Results for point defects in crystals that contain lutetium: change in volume per atom and distance to the site's neighbours

For 12 point defects in crystals that contain lutetium, the change in volume per atom and distance to the site's neighbours were calculated with PBEsol using VASP, and the results are collected in the table below.

```json
[
  {"crystal": "LuNi2B2C", "crystal structure": "I4/mmm", "defect": "25% N", "change in volume (%)": -0.9, "mean distance to neighbours (Å)": 1.3406},
  {"crystal": "LuH3O3", "crystal structure": "P6_3", "defect": "Ti-doped, cell of 28 atoms", "change in volume (%)": -0.7, "mean distance to neighbours (Å)": 2.3523},
  {"crystal": "RbLuF4", "crystal structure": "R-3m", "defect": "Ba-doped, cell of 24 atoms", "change in volume (%)": 2.3, "mean distance to neighbours (Å)": 2.6500},
  {"crystal": "CeLuMgGe2", "crystal structure": "Cmmm", "defect": "25% Si", "change in volume (%)": -0.9, "mean distance to neighbours (Å)": 2.9022},
  {"crystal": "GdLuO3", "crystal structure": "P3m1", "defect": "16.7% Ca", "change in volume (%)": 0.9, "mean distance to neighbours (Å)": 2.2693},
  {"crystal": "LuYN2", "crystal structure": "P-3m1", "defect": "16.7% S", "change in volume (%)": 6.5, "mean distance to neighbours (Å)": 2.7245},
  {"crystal": "LuPd3", "crystal structure": "Cu3Au type", "defect": "25% Ti", "change in volume (%)": -2.7, "mean distance to neighbours (Å)": 2.7606},
  {"crystal": "LuTiN2", "crystal structure": "P4/mmm", "defect": "Ge-doped, cell of 32 atoms", "change in volume (%)": 4.2, "mean distance to neighbours (Å)": 2.4342},
  {"crystal": "Lu2TlAg", "crystal structure": "Heusler", "defect": "25% Au", "change in volume (%)": -0.3, "mean distance to neighbours (Å)": 3.0885},
  {"crystal": "LuTaO4", "crystal structure": "C2/c", "defect": "Nb-doped, cell of 24 atoms", "change in volume (%)": -0.1, "mean distance to neighbours (Å)": 1.8976},
  {"crystal": "LuAlGa2O6", "crystal structure": "R3", "defect": "Zn-doped, cell of 40 atoms", "change in volume (%)": 1.7, "mean distance to neighbours (Å)": 2.0595},
  {"crystal": "LuScB2S6", "crystal structure": "R-3", "defect": "Y-doped, cell of 40 atoms", "change in volume (%)": 0.6, "mean distance to neighbours (Å)": 2.7169}
]
```

Knowing the distance to the site's neighbours of a crystal in this table tells us little about its change in volume per atom. Although the distance to the site's neighbours of LuYN2 with 16.7% S (2.7245 Å) is almost equal to that of LuPd3 with 25% Ti (2.7606 Å), their changes in volume per atom differ clearly, at 6.5 % and −2.7 %.